## Table of maximum atomic spin moment and gap between filled and empty levels for antimony-doped crystals

Here we look at 7 antimony-doped crystals. Their maximum atomic spin moment and gap between filled and empty levels were calculated with r2SCAN in VASP 6.6.1 and are given in the table.

```
crystal,crystal structure,defect,max. spin moment of an atom (μB),gap between filled and empty levels (eV)
CsCrS2,R-3m,"Sb-doped, cell of 28 atoms",3.202,0.19
SrSiO3,cubic perovskite,"Sb-doped, cell of 40 atoms",0.322,0.00
CsAuTe,Pmma,"Sb-doped, −2.4% biaxial strain in the (001) plane, cell of 24 atoms",0.288,0.23
Sc2S3,Fddd,"Sb-doped, cell of 40 atoms",0.281,0.26
SnPbF4,C222_1,"Sb-doped, cell of 24 atoms",0.261,0.59
Sn2O3,–,"Sb-doped, sheet, cell of 30 atoms",0.245,0.48
ZnAg2SnS4,Pmn2_1,"Sb-doped, cell of 32 atoms",0.240,0.31
```

The gap between filled and empty levels spans from 0.00 eV for Sb-doped SrSiO3 to 0.59 eV for Sb-doped SnPbF4. As a rule of thumb for this table, the maximum atomic spin moment is smaller in crystals whose gap between filled and empty levels is larger. Not every pair fits. Sb-doped SnPbF4 has a gap between filled and empty levels of 0.59 eV and Sb-doped ZnAg2SnS4 one of 0.31 eV, so the gap between filled and empty levels of Sb-doped SnPbF4 is larger, but the maximum atomic spin moment of Sb-doped SnPbF4 is larger: 0.261 μB, compared with 0.240 μB for Sb-doped ZnAg2SnS4. Among the crystals that contain tin, 3 in all, the mean gap between filled and empty levels is 0.46 eV, while the remaining crystals average 0.17 eV.